Calculations with PW91 in GPAW gave the mean nearest-neighbour distance and minimum direct gap of the 7 sheets that contain tellurium listed here.

\begin{tabular}{lrr}
\hline
crystal & mean nearest-neighbour distance (Å) & minimum direct gap (eV) \\
\hline
ScSbTeSe2 & 2.82 & 0.6 \\
ScInTeSe2 & 2.78 & 0.9 \\
HfTeSe & 2.77 & 0.8 \\
WTe2 & 2.74 & 1.1 \\
Sc2GeTe2Se2 & 2.73 & 0.8 \\
GaTe & 2.58 & 1.7 \\
Mo2Te3S & 2.57 & 1.1 \\
\hline
\end{tabular}

The mean nearest-neighbour distance ranged from 2.57 Å for Mo2Te3S to 2.82 Å for ScSbTeSe2. Crystals with a larger mean nearest-neighbour distance tended to have a smaller minimum direct gap. Not every crystal followed this tendency. ScInTeSe2, with a mean nearest-neighbour distance of 2.78 Å, had a larger mean nearest-neighbour distance than Sc2GeTe2Se2 (2.73 Å), yet its minimum direct gap of 0.9 eV was larger than the 0.8 eV of Sc2GeTe2Se2.